The table lists the mean nearest-neighbour distance, minimum direct gap and layer spacing of 12 sheets that contain germanium, calculated with r2SCAN+D3(BJ) in VASP 6.6.1.

| crystal | form | mean nearest-neighbour distance (Å) | minimum direct gap (eV) | layer spacing (Å) |
|---|---|---|---|---|
| GeSn3Se8 | 2 layers | 2.647 | 0.73 | 6.22 |
| GeSn3S8 | 2 layers | 2.500 | 1.53 | 5.97 |
| GeAs | 2 layers | 2.442 | 1.36 | 6.80 |
| Ge2CO2 | 3 layers | 1.830 | 2.06 | 6.09 |
| GeSnSe2S2 | 2 layers | 2.513 | 0.61 | 6.15 |
| GeSnSe3S | 2 layers | 2.541 | 0.62 | 6.10 |
| Si3GeC2O4 | 2 layers | 1.717 | 2.26 | 6.13 |
| GeSeS | 2 layers | 2.465 | 0.80 | 6.02 |
| ZnGeCl6 | 2 layers | 2.323 | 3.04 | 5.88 |
| GeAsSe | 3 layers | 2.391 | 2.09 | 5.99 |
| La2GeBr2 | 2 layers | 3.076 | 0.70 | 9.98 |
| CdGeBr6 | 3 layers | 2.532 | 1.82 | 6.14 |

In most pairs of crystals, the one whose minimum direct gap is larger has the smaller mean nearest-neighbour distance. GeSn3Se8 has a larger minimum direct gap than GeSnSe2S2 (0.73 eV against 0.61 eV), yet its mean nearest-neighbour distance is larger, at 2.647 Å against 2.513 Å. The tendency is also broken by CdGeBr6 and GeSeS, since the larger minimum direct gap belongs to CdGeBr6 (1.82 eV, against 0.80 eV for GeSeS) while CdGeBr6 has the larger mean nearest-neighbour distance (2.532 Å, against 2.465 Å). Ge2CO2 and GeAsSe have nearly the same minimum direct gap (2.06 eV and 2.09 eV) but clearly different values of the mean nearest-neighbour distance, at 1.830 Å and 2.391 Å. La2GeBr2 shows the largest mean nearest-neighbour distance in the table (3.076 Å), while Si3GeC2O4 shows the smallest mean nearest-neighbour distance (1.717 Å).